Tin-doped crystals: calculated change in volume per atom, maximum atomic spin moment and gap between filled and empty levels

The following table summarises the change in volume per atom, maximum atomic spin moment and gap between filled and empty levels of 9 tin-doped crystals, each calculated with r2SCAN+D3(BJ)-ATM as implemented in the unnamed code.

| crystal | crystal structure | defect | change in volume (%) | max. spin moment of an atom (μB) | gap between filled and empty levels (eV) |
|---|---|---|---|---|---|
| Al5In2As4P3 | R3m | Sn-doped, cell of 42 atoms | 1.8 | 0.16 | 0.000 |
| Na3InP2O8 | C2/m | Sn-doped, cell of 56 atoms | 3.2 | 0.70 | 1.055 |
| Sc2Se3 | R-3 | Sn-doped, cell of 40 atoms | 0.7 | 0.18 | 0.065 |
| YAlO3 | Pnma | Sn-doped, cell of 40 atoms | 5.0 | 0.24 | 0.474 |
| BeTe | zinc blende | Sn-doped, cell of 54 atoms | 0.1 | 0.33 | 0.000 |
| LiNbO3 | R-3 | Sn-doped, cell of 40 atoms | 0.6 | 0.22 | 0.000 |
| CuPN2 | I-42d | Sn-doped, cell of 40 atoms | 3.7 | 0.11 | 0.000 |
| LaVO4 | P2_1/c | Sn-doped, cell of 24 atoms | 3.0 | 0.71 | 1.121 |
| NbAlO4 | C2/m | Sn-doped, cell of 36 atoms | 3.2 | 0.34 | 0.327 |

- Averaged over the 5 crystals that contain oxygen, the gap between filled and empty levels is 0.595 eV. For the others, the mean is 0.016 eV.
- In most cases, a larger gap between filled and empty levels goes together with a larger maximum atomic spin moment.
- A comparison of Sn-doped Sc2Se3 with Sn-doped BeTe runs against this tendency: Sn-doped Sc2Se3 has a larger gap between filled and empty levels (0.065 eV against 0.000 eV), and yet its maximum atomic spin moment, 0.18 μB, is smaller than the 0.33 μB of Sn-doped BeTe.